# Table of maximum atomic spin moment and maximum gap near the Fermi level for point defects in crystals that contain lithium

We calculate the maximum atomic spin moment and maximum gap near the Fermi level of 9 point defects in crystals that contain lithium. We use PBEsol and run the calculations in CP2K. The table below shows the results. Before these calculations we relax all structures with r2SCAN.

```
crystal    crystal structure                             defect  max. spin moment of an atom (μB)  max. gap near the Fermi level (eV)
LiIO3                   P6_3        I vacancy, cell of 29 atoms                             0.102                                 1.8
LiNbCl6                  R-3          W-doped, cell of 32 atoms                             0.778                                 1.8
Li3PO4                Pmn2_1                           8.33% Mn                             4.168                                 2.2
KLiNb2O6                  C2         Ti-doped, cell of 30 atoms                             0.510                                 2.4
LiBO2                 P2_1/c         Cl-doped, cell of 32 atoms                             0.591                                 2.6
LiGaO2                  R-3m          N-doped, cell of 28 atoms                             0.791                                 2.6
Li2TaSbO6                 R3         Ti-doped, cell of 40 atoms                             0.210                                 2.9
LiBr                wurtzite  Br interstitial, cell of 37 atoms                             0.429                                 3.1
LiF                 wurtzite          O-doped, cell of 36 atoms                             0.947                                 5.0
```

The 6 crystals that contain oxygen have a mean maximum gap near the Fermi level of 2.4 eV. The others have a mean of 3.3 eV. We find no clear link between the maximum gap near the Fermi level and the maximum atomic spin moment in these crystals.